### Calculated density and maximum zone-centre phonon frequency without LO shift of crystals that contain gold

For 8 crystals that contain gold, the density and maximum zone-centre phonon frequency without LO shift were computed with PET-OMAD-S using UPET, and the results are collected in the following table. The mean atomic mass listed for each crystal is fixed by its formula rather than computed.

```
crystal          density (g/cm³)  max. phonon at Γ, no LO shift (cm⁻¹)  mean atomic mass (u)
Au5Sn (R32)                 17.2                                   132                183.93
In3AgAu2 (R3m)              10.4                                   149                141.04
AuSn8Sb (C222)               7.9                                   135                126.84
AuBiSe2 (P3m1)               7.9                                   163                140.97
NaAuTe (P4/nmm)              7.9                                   155                115.85
AuBiTe2 (P3m1)               7.7                                   131                165.29
AuAsS (Pnma)                 7.5                                   347                101.32
Li4Au (R-3m)                 4.3                                   361                 44.95
```

- In general, the mean atomic mass is lower where the maximum zone-centre phonon frequency without LO shift is higher.
- Compare Au5Sn and AuBiTe2: the maximum zone-centre phonon frequency without LO shift is higher for Au5Sn (132 cm⁻¹ against 131 cm⁻¹), whereas the mean atomic mass of Au5Sn is higher (183.93 u against 165.29 u). This does not follow the tendency.
- Of the crystals listed, Li4Au has the highest maximum zone-centre phonon frequency without LO shift, 361 cm⁻¹, and AuBiTe2 has the lowest maximum zone-centre phonon frequency without LO shift, 131 cm⁻¹.